Calculations with r2SCAN in VASP supply the ionisation energy, electron affinity and minimum direct gap of the 8 films that contain sulfur gathered in the following table. The structures used here had been relaxed beforehand with PBE.

```
crystal,crystal structure,film,ionisation energy (eV),electron affinity (eV),minimum direct gap (eV)
Zn2SeS(11-20),R3m,7.9 Å,6.2,3.60,2.6
AuPS4(100),I-4,13.1 Å,6.0,5.36,0.7
MgS(001),rock salt,13.1 Å,5.8,2.42,3.8
PtS(101),P4_2/mmc,18.3 Å,5.7,5.05,0.6
Ge2TeS(010),Cm,12.1 Å,5.2,4.08,1.1
Pb2SeS(11-20),R-3m,8.6 Å,4.9,3.33,1.6
KSbS2(001),C2/c,8.9 Å,4.8,3.16,1.7
PbS(001),rock salt,9.0 Å,4.6,3.39,1.3
```

A larger electron affinity is, for the most part, accompanied by a smaller minimum direct gap. For Zn2SeS(11-20), the electron affinity of 3.60 eV exceeds the 3.33 eV of Pb2SeS(11-20), yet its minimum direct gap is larger, 2.6 eV against 1.6 eV, contrary to the trend. At the top of the range in electron affinity stands AuPS4(100) with 5.36 eV, while MgS(001), with 2.42 eV, sits at the bottom.